### Maximum shift of a host atom and outward shift of the neighbours of mercury vacancies in crystals that contain sulfur, calculated values

Listed in this table are 8 mercury vacancies in crystals that contain sulfur, together with their maximum shift of a host atom and outward shift of the neighbours. All values were calculated with MACE-MPA-0 using MACE.

```
crystal,crystal structure,defect,max. shift of a host atom (Å),mean outward shift of neighbours (Å)
MgHgS2,R3m,"Hg vacancy, cell of 27 atoms",0.198,-0.145
MgCd2Hg3S6,Cm,"Hg vacancy (site 1 of 2), cell of 35 atoms",0.214,-0.165
Hg6Te3Se2S,P3m1,"Hg vacancy (site 6 of 6), cell of 35 atoms",0.281,-0.112
Hg3Te2S,P3m1,"Hg vacancy (next to 4 Te), cell of 23 atoms",0.302,-0.270
ZnCdHgS3,P3m1,"Hg vacancy (site 2 of 2), cell of 35 atoms",0.323,-0.219
Zn3Hg2Se3S2,R3m,"Hg vacancy (next to 3 S and 1 Se), cell of 29 atoms",0.334,-0.226
Cd3HgTe2SeS,Cm,"Hg vacancy, cell of 31 atoms",0.391,-0.191
ZnHgS2,R3m,"Hg vacancy (site 1 of 2), cell of 31 atoms",0.407,-0.295
```

- Of the crystals in the table, the Hg vacancy in ZnHgS2 has the largest maximum shift of a host atom, at 0.407 Å, and the Hg vacancy in MgHgS2 the smallest, at 0.198 Å.
- In general, a larger outward shift of the neighbours is accompanied by a smaller maximum shift of a host atom, though the relation is not strict.
- An exception is found in the Hg vacancy in Cd3HgTe2SeS and the Hg vacancy in Hg3Te2S. The outward shift of the neighbours of the Hg vacancy in Cd3HgTe2SeS is larger (-0.191 Å against -0.270 Å), but its maximum shift of a host atom, at 0.391 Å, is larger than that of the Hg vacancy in Hg3Te2S, at 0.302 Å.
- The mean maximum shift of a host atom is 0.355 Å for the 3 crystals that contain zinc, as against 0.277 Å for the rest of the table.